### Point defects in crystals that contain magnesium and their outward shift of the neighbours, density of states near the Fermi level and maximum shift of a host atom

The following table gathers calculated outward shift of the neighbours, density of states near the Fermi level and maximum shift of a host atom for 8 point defects in crystals that contain magnesium. The calculations were performed in VASP at the r2SCAN level.

```
crystal   crystal structure                                                        defect  mean outward shift of neighbours (Å)  DOS within 0.4 eV of the Fermi level (states/eV per atom)  max. shift of a host atom (Å)
Mg2Sc              P6_3/mmc                                  Sc vacancy, cell of 23 atoms                                   0.0                                                      0.966                            0.0
LuMg              CsCl type                                  Lu vacancy, cell of 31 atoms                                  −0.1                                                      0.858                            0.1
Mg2Sn                 P-62m          Mg vacancy (next to 6 Mg and 6 Sn), cell of 35 atoms                                   0.0                                                      0.409                            0.1
Mg14AgSb              P-6m2  Sb-on-Mg antisite (next to 2 Ag and 10 Mg), cell of 32 atoms                                   0.0                                                      0.360                            0.1
MgPd              CsCl type                                  Pd vacancy, cell of 31 atoms                                   0.0                                                      0.348                            0.0
Mg3CdCu8              P-4m2         Mg vacancy (next to 12 Cu and 4 Mg), cell of 23 atoms                                   0.0                                                      0.344                            0.2
Mg5Au                   R32   Au-on-Mg antisite (next to 3 Au and 9 Mg), cell of 24 atoms                                   0.0                                                      0.322                            0.3
Mg3Sb2P4              P-43m                                  Mg vacancy, cell of 35 atoms                                   0.4                                                      0.270                            0.9
```

In most cases, the crystal with the larger maximum shift of a host atom of a given pair is the one with the lower density of states near the Fermi level. Compare the Lu vacancy in LuMg with the Pd vacancy in MgPd. With 0.1 Å against 0.0 Å, the Lu vacancy in LuMg has a larger maximum shift of a host atom, yet its density of states near the Fermi level of 0.858 states/eV per atom is higher than the 0.348 states/eV per atom of the Pd vacancy in MgPd. The density of states near the Fermi level ranges from 0.270 states/eV per atom for the Mg vacancy in Mg3Sb2P4 to 0.966 states/eV per atom for the Sc vacancy in Mg2Sc.